## Table of density, band gap and volume per atom for crystals of two elements

The values below are density, band gap and volume per atom of 11 crystals of two elements, computed with HSE06 as implemented in the unnamed plane-wave code.

```
crystal     structure  density (g/cm³)  band gap (eV)  volume per atom (Å³)
PbSe        CsCl type             8.95            0.0                 26.55
GaN       zinc blende             6.11            3.0                 11.37
InAs      zinc blende             5.53            0.3                 28.48
BeTe      zinc blende             5.08            2.7                 22.32
MgTe         wurtzite             3.73            3.3                 33.82
BN        zinc blende             3.55            5.8                  5.81
AlN          wurtzite             3.28            5.6                 10.37
SiO2           P6_422             2.44            7.5                 13.65
SiO2         P4_32_12             2.34            7.5                 14.24
SiO2            I-42d             2.22            7.7                 14.96
K2S      antifluorite             1.80            3.3                 33.96
```

The largest band gap in the table belongs to SiO2 (I-42d) (7.7 eV), the smallest to PbSe (0.0 eV). Crystals with a higher density mostly have a smaller band gap, though not without exception. Compare SiO2 (P6_422) and K2S: the density is 2.44 g/cm³ for SiO2 (P6_422) and 1.80 g/cm³ for K2S, yet the band gap of SiO2 (P6_422), 7.5 eV, is larger than that of K2S, 3.3 eV. For the 3 crystals that contain oxygen, the mean band gap comes to 7.6 eV. The remaining crystals average 3.0 eV.